The mean nearest-neighbour distance, minimum direct gap and density of 9 crystals of space group Pm were obtained from r2SCAN calculations run in VASP 6.6.1, and the results are tabulated here. The mean atomic mass was obtained from the formula of each crystal, not from the calculations.

| crystal | mean nearest-neighbour distance (Å) | minimum direct gap (eV) | density (g/cm³) | mean atomic mass (u) |
|---|---|---|---|---|
| Ti3SiO8 | 1.77 | 3.330 | 2.7 | 24.97 |
| GaAl3N4 | 1.89 | 4.151 | 4.0 | 25.84 |
| Mg3Zn5O8 | 1.97 | 2.090 | 4.6 | 32.99 |
| HfSi2SnO8 | 1.86 | 3.016 | 6.7 | 40.11 |
| Hf2SiSnO8 | 1.94 | 3.517 | 7.8 | 52.65 |
| Ga4SbAs2P | 2.44 | 0.261 | 5.1 | 72.68 |
| Zn3Cd3Te4S2 | 2.55 | 0.640 | 5.4 | 92.32 |
| ZnHg3SeS3 | 2.47 | 0.247 | 6.9 | 105.29 |
| Zn4Cd2SnPbTe8 | 2.72 | 1.547 | 5.8 | 114.57 |

Of the crystals in the table, Zn4Cd2SnPbTe8 had the largest mean nearest-neighbour distance, at 2.72 Å, and Ti3SiO8 the smallest, at 1.77 Å. Crystals with a larger mean nearest-neighbour distance mostly had a higher mean atomic mass as well. The tendency did not hold for GaAl3N4 and HfSi2SnO8. GaAl3N4 had a mean nearest-neighbour distance of 1.89 Å and a mean atomic mass of 25.84 u, while HfSi2SnO8 had 1.86 Å and 40.11 u, so the larger mean nearest-neighbour distance came with the lower mean atomic mass.